Computed minimum direct gaps of crystals of space group P2/m

The table lists 11 crystals of space group P2/m with their minimum direct gaps, calculated with B3LYP in VASP 6.6.1. The structures used here had first been relaxed with PBEsol. The mean atomic mass needs no calculation beyond the formula itself.

| crystal | minimum direct gap (eV) | mean atomic mass (u) |
|---|---|---|
| Sc2GaInN4 | 3.5 | 41.3 |
| LiCu7O4 | 2.7 | 43.0 |
| MgAlSe2I | 2.7 | 67.2 |
| NaCu7O4 | 2.6 | 44.3 |
| MgScSe2I | 2.5 | 70.8 |
| YSc2InN4 | 2.3 | 43.7 |
| LuSc2InN4 | 2.3 | 54.5 |
| Cu7AgO4 | 2.3 | 51.4 |
| Cu7AuO4 | 2.2 | 58.8 |
| MgInSe2I | 1.9 | 84.8 |
| MgGaSe2I | 1.8 | 75.8 |

Comparing any two crystals, the one with the higher mean atomic mass usually has the smaller minimum direct gap. MgAlSe2I and YSc2InN4 go against this tendency: MgAlSe2I has the higher mean atomic mass (67.2 u against 43.7 u), yet its minimum direct gap, 2.7 eV, is larger than that of YSc2InN4, 2.3 eV. Along MgAlSe2I 2.7 eV, MgGaSe2I 1.8 eV, MgInSe2I 1.9 eV, where one element is replaced by the next in its group, the minimum direct gap follows no steady direction.